**Crystals of three elements: mean nearest-neighbour distance, maximum zone-centre phonon frequency without LO shift and formation energy**

The following table gives mean nearest-neighbour distance, maximum zone-centre phonon frequency without LO shift and formation energy for 13 crystals of three elements. Each value is a calculated one. The method is PET-OMat-S, and the program is UPET.

\begin{tabular}{lrrr}
\hline
crystal & mean nearest-neighbour distance (Å) & max. phonon at Γ, no LO shift (cm⁻¹) & formation energy (eV/atom) \\
\hline
Hg2BiCl (R3m) & 2.88 & 122 & -0.1873 \\
Cd2AsCl (P-6m2) & 2.87 & 144 & -0.3436 \\
ZnNiSn8 (C222) & 2.76 & 175 & -0.0307 \\
Mg3Cd3P4 (P-42m) & 2.64 & 323 & -0.1812 \\
NaLiGe2 (C2/c) & 2.57 & 316 & 0.0313 \\
Ga2Si3Ge (F222) & 2.57 & 312 & 0.2375 \\
ZrNbSi2 (P2\_1/m) & 2.56 & 417 & -0.7551 \\
MnNi9Pt2 (Cmmm) & 2.52 & 264 & -0.0823 \\
Al2SbP (P3m1) & 2.47 & 395 & -0.3043 \\
Zn2SeS (R3m) & 2.39 & 285 & -0.7533 \\
Sc7AlN8 (C2/m) & 2.21 & 669 & -1.8417 \\
HfTiN (Cmmm) & 2.14 & 574 & -1.3271 \\
Al2MoB2 (Imm2) & 2.03 & 842 & 0.0404 \\
\hline
\end{tabular}

Of all crystals here, Al2MoB2 has the highest maximum zone-centre phonon frequency without LO shift, with 842 cm⁻¹. At the other end is Hg2BiCl, with 122 cm⁻¹. There is an inverse trend between the mean nearest-neighbour distance and the maximum zone-centre phonon frequency without LO shift. Crystals with a larger mean nearest-neighbour distance mostly show a lower maximum zone-centre phonon frequency without LO shift. An exception is Mg3Cd3P4. Its mean nearest-neighbour distance of 2.64 Å is larger than the 2.52 Å of MnNi9Pt2. Its maximum zone-centre phonon frequency without LO shift of 323 cm⁻¹ is higher than the 264 cm⁻¹ of MnNi9Pt2. A mean maximum zone-centre phonon frequency without LO shift of 635 cm⁻¹ holds for the 3 crystals that contain aluminium. The other crystals have a mean maximum zone-centre phonon frequency without LO shift of 293 cm⁻¹.